Using SIESTA 5.4.2 and the LDA method, we computed the band gaps for 7 crystals of space group Fd-3m, and the table gathers them in one place. Before these calculations, each structure was relaxed with another method, r2SCAN. The mean atomic mass in the table is not a result of the calculations. It follows directly from the chemical formula.

```
crystal   band gap (eV)  mean atomic mass (u)
HfS2               0.42                  80.9
SnS2               1.02                  60.9
Ti2Bi2O7           2.58                  56.9
ZrS2               0.32                  51.8
Zr3N4              0.46                  47.1
TiS2               0.00                  37.3
Si3N4              3.26                  20.0
```

Knowing the band gap of a crystal here tells us little about its mean atomic mass. In the series TiS2 0.00 eV, ZrS2 0.32 eV, HfS2 0.42 eV, only one element changes, moving down a group of the periodic table, and the band gap rises at every step. The 4 crystals that contain sulfur have a mean band gap of 0.44 eV, while the rest average 2.10 eV.